## Table of band gaps for crystals of space group P4mm

This table contains 11 crystals of space group P4mm with their band gaps, calculated with PBE0@PBE in GPAW 26.7.0. All structures had been relaxed beforehand using rev-vdW-DF2. Mean atomic masses are obtained from the formulas and are independent of the calculations.

| crystal | band gap (eV) | mean atomic mass (u) |
|---|---|---|
| CdSn3O4 | 1.59 | 67 |
| ZnSnO2 | 3.01 | 54 |
| Mg2CdPbO4 | 2.08 | 54 |
| CdSnO2 | 1.88 | 66 |
| CaSnO2 | 2.90 | 48 |
| Sn5PbO6 | 1.32 | 75 |
| CaSn2PbI4F4 | 3.27 | 89 |
| CaSnI2F2 | 3.61 | 75 |
| BaSnO2 | 1.92 | 72 |
| MgSn3O4 | 2.32 | 56 |
| Mg2CdSnO4 | 2.07 | 43 |

- The values of band gap give no clear indication of mean atomic mass here.
- The 3 crystals that contain calcium have a mean band gap of 3.26 eV. For the others, the mean is 2.02 eV.
- Among the crystals listed, band gap is largest for CaSnI2F2 and smallest for Sn5PbO6, with 3.61 eV and 1.32 eV respectively.

Some of these crystals exist only on paper. Calculations of this kind cannot show which of them can be made.